**Electron affinity, ionisation energy and surface energy computed for films that contain sulfur**

We used VASP with r2SCAN to calculate the electron affinity, ionisation energy and surface energy of 8 films that contain sulfur, and the table summarizes what came out.

```
crystal        crystal structure    film  electron affinity (eV)  ionisation energy (eV)  surface energy (J/m²)
CrCuS2(11-20)                R3m   6.9 Å                    4.98                   5.157                  0.754
HgS(110)             zinc blende   8.3 Å                    4.78                   5.782                  0.208
CdHgS2(11-20)                R3m   8.3 Å                    4.55                   6.028                  0.329
BiSI(010)                   Pnma   8.4 Å                    3.88                   6.303                  0.256
CsAg3S2(100)                C2/m  14.6 Å                    3.31                   4.123                  0.437
KSbS2(001)                  C2/c  14.6 Å                    3.29                   4.872                  0.172
KAuS(100)                   Cmcm   6.3 Å                    2.23                   4.720                  0.223
K2S(111)            antifluorite  12.9 Å                    0.78                   3.334                  0.204
```

The electron affinity is largest for CrCuS2(11-20) (4.98 eV) and smallest for K2S(111) (0.78 eV). On the whole, crystals with a higher ionisation energy also tend to have a larger electron affinity, although the trend is not without exceptions. BiSI(010) and CrCuS2(11-20) go against this tendency: with an ionisation energy of 6.303 eV, BiSI(010) exceeds CrCuS2(11-20) (5.157 eV) in this respect, yet its electron affinity, 3.88 eV, is smaller than that of CrCuS2(11-20), 4.98 eV.